## Crystals that contain silicon: density of states near the Fermi level and Fermi velocity

Density of states near the Fermi level and Fermi velocity were calculated for 9 crystals that contain silicon with AM05 in Quantum ESPRESSO and are collected below. Relaxation was done separately, with PBEsol. Note on mean atomic mass: derived from the formula only.

| crystal | DOS within 0.2 eV of the Fermi level (states/eV per atom) | mean Fermi velocity (×10⁵ m/s) | mean atomic mass (u) |
|---|---|---|---|
| Pt2Si (I4/mmm) | 0.247 | 10.55 | 139.41 |
| CsSi (Cmcm) | 0.580 | 3.27 | 80.50 |
| BeCo2Si (Heusler) | 0.391 | 3.36 | 38.74 |
| CoSi2 (fluorite) | 0.336 | 7.63 | 38.37 |
| MgSiAsP (R3m) | 0.374 | 3.40 | 39.57 |
| IrRuSiGe (P4mm) | 0.466 | 5.01 | 98.50 |
| VCo2Si (Heusler) | 1.119 | 1.88 | 49.22 |
| CrCo2Si (Heusler) | 0.603 | 1.72 | 49.49 |
| Ti2SiGe (Pmmm) | 0.591 | 3.73 | 49.11 |

Of all entries, Pt2Si has the highest Fermi velocity and CrCo2Si the lowest (10.55 ×10⁵ m/s and 1.72 ×10⁵ m/s). In most rows a higher Fermi velocity goes with a lower density of states near the Fermi level. Exception: IrRuSiGe has the higher Fermi velocity (5.01 ×10⁵ m/s vs 3.40 ×10⁵ m/s for MgSiAsP), but its density of states near the Fermi level is higher (0.466 states/eV per atom vs 0.374 states/eV per atom).